### Crystals that contain oxygen and their band gaps

This table covers band gaps for 12 crystals that contain oxygen. The numbers come from calculations. They were run in CP2K 2026.2 with PBE. The structures came from an earlier relaxation. That relaxation used PBEsol. The atomic mass values are not results of the calculations. They follow from the composition in the formula.

| crystal | band gap (eV) | mean atomic mass (u) |
|---|---|---|
| Zr3NbO8 (R-3m) | 0.0 | 41 |
| SrCaZrTiO6 (F-43m) | 2.5 | 36 |
| Ca3LiRuO6 (R-3c) | 0.0 | 29 |
| SrZrFe2O6 (R32) | 0.0 | 39 |
| Hf2SnPb3O9 (P4mm) | 2.3 | 83 |
| Sr3Ru2SnO9 (P4/mmm) | 0.0 | 49 |
| K2Si4O9 (P-1) | 4.7 | 22 |
| AlGaO3 (R3c) | 3.9 | 29 |
| TaSbO4 (I-4m2) | 0.6 | 61 |
| Y3NbO7 (Cmcm) | 2.9 | 43 |
| CsYO2 (P6_3/mmc) | 2.8 | 63 |
| BaSrTi2O6 (Pmm2) | 1.9 | 42 |

The band gap and the mean atomic mass show no clear relation in this table.

Some crystals in this list exist only on paper. Whether the others can all be made is not shown by these calculations.